**Table of electron affinity, surface energy, band gap and mean nearest-neighbour distance for films with (110) faces that contain tellurium**

We computed the electron affinity, surface energy, band gap and mean nearest-neighbour distance of 9 films with (110) faces that contain tellurium with r2SCAN in the unnamed plane-wave code. The values are listed below.

```
crystal        crystal structure    film  electron affinity (eV)  surface energy (J/m²)  band gap (eV)  mean nearest-neighbour distance (Å)
SrCaTe2(110)              P4/mmm  12.9 Å                    2.57                  0.328            2.2                               3.2148
ThBaTe4(110)                C2/m  11.4 Å                    3.57                  0.524            1.5                               3.0789
GeSn4Te5(110)                 I4  13.9 Å                    3.55                  0.216            1.0                               2.9170
MgHgTe2(110)               I-42d   9.1 Å                    3.80                  0.252            1.8                               2.7626
ZrGeTe4(110)              Cmc2_1  11.6 Å                    4.25                  0.585            0.6                               2.7245
AuSbTe(110)                 C2/c   8.4 Å                    4.27                  0.182            0.7                               2.6976
In2GeTe(110)               I-42d   9.0 Å                    3.77                  0.452            1.1                               2.6900
HgZnTe2(110)               I-42d  11.1 Å                    3.94                  0.233            1.3                               2.6610
Ga2GeTe(110)               I-42d   8.4 Å                    3.98                  0.597            0.9                               2.5015
```

In most cases, a larger electron affinity goes together with a smaller band gap. MgHgTe2(110) is an exception to this trend: its electron affinity is larger than that of GeSn4Te5(110) (3.80 eV against 3.55 eV), yet its band gap is larger (1.8 eV against 1.0 eV).

The largest band gap in the table belongs to SrCaTe2(110), with 2.2 eV, and the smallest band gap to ZrGeTe4(110), with 0.6 eV. The electron affinity hardly distinguishes MgHgTe2(110) (3.80 eV) from In2GeTe(110) (3.77 eV), but the band gap does: 1.8 eV against 1.1 eV.